# Maximum zone-centre phonon frequency without LO shift and formation energy of selected crystals that contain bismuth

All values below are calculated results, not measurements: maximum zone-centre phonon frequency without LO shift and formation energy of 14 crystals that contain bismuth, obtained with MACE-MPA-0 using MACE 0.3.16. Not all of these crystals are necessarily makeable. The calculations don't address that, and some exist only on paper.

```
crystal             max. phonon at Γ, no LO shift (cm⁻¹)  formation energy (eV/atom)
Ba4BiPS (I4mm)                                    258.52                       -1.07
GaInBi2S6 (P-6m2)                                 319.66                       -0.39
NbBiH2O6 (R-3)                                   1169.82                       -1.35
Ca2Bi2O5 (P2_1/c)                                 577.31                       -2.12
NbSn2BiO6 (Amm2)                                  778.81                       -1.79
Ca8Bi3PO2 (Amm2)                                  350.68                       -1.58
Ba3LaBi2 (Immm)                                    83.62                       -0.74
Ca4Bi2O (I4/mmm)                                  274.76                       -1.55
CsBiO2 (C2/c)                                     515.30                       -1.48
CsTi2BiO6 (P4/mmm)                                734.86                       -2.41
Hg2BiCl (R3m)                                     131.06                       -0.17
KLaNbBiO6 (F-43m)                                 798.10                       -2.31
Cd2Bi (P-6m2)                                      89.26                        0.09
VBiSe4 (Cmmm)                                     199.09                       -0.28
```

- The maximum zone-centre phonon frequency without LO shift of NbBiH2O6 is the highest in the set (1169.82 cm⁻¹), and that of Ba3LaBi2 is the lowest (83.62 cm⁻¹).
- As maximum zone-centre phonon frequency without LO shift goes up, formation energy mostly goes down: entries with a higher maximum zone-centre phonon frequency without LO shift usually show a lower formation energy.
- NbBiH2O6 and Ca2Bi2O5 do not fit the tendency. The maximum zone-centre phonon frequency without LO shift of NbBiH2O6 is higher (1169.82 cm⁻¹ against 577.31 cm⁻¹), while its formation energy is higher (-1.35 eV/atom against -2.12 eV/atom).